The table lists the ionisation energy and mean nearest-neighbour distance of 13 sheets that contain antimony, calculated with PBE+D3(BJ) in VASP.

```
crystal,form,ionisation energy (eV),mean nearest-neighbour distance (Å)
NaSbTeSe,single layer,4.67,2.7618
CdSbSe3,single layer,5.71,2.5811
Sb6Te8S,single layer,4.90,2.9806
Bi2Sb2Te3Se3,single layer,5.25,2.9284
BiSbTe3,"turned 180°, Te over a deeper Te",4.82,3.0539
InSbTe2Se,2 layers,5.23,2.9168
BiSbI6,2 layers,6.10,3.0428
BiSbCl6,single layer,7.21,2.6877
Sb2Se3,4 layers,4.98,2.6845
Sb2S2O,2 layers,4.44,2.4219
Bi3SbTe6,single layer,5.23,3.0558
Sb2TeSe2,single layer,5.43,2.9044
BiSbTeSe2,3 layers,5.24,2.9042
```

Knowing the ionisation energy of a crystal in this table tells little about its mean nearest-neighbour distance. The mean nearest-neighbour distance ranges from 2.4219 Å for Sb2S2O to 3.0558 Å for Bi3SbTe6.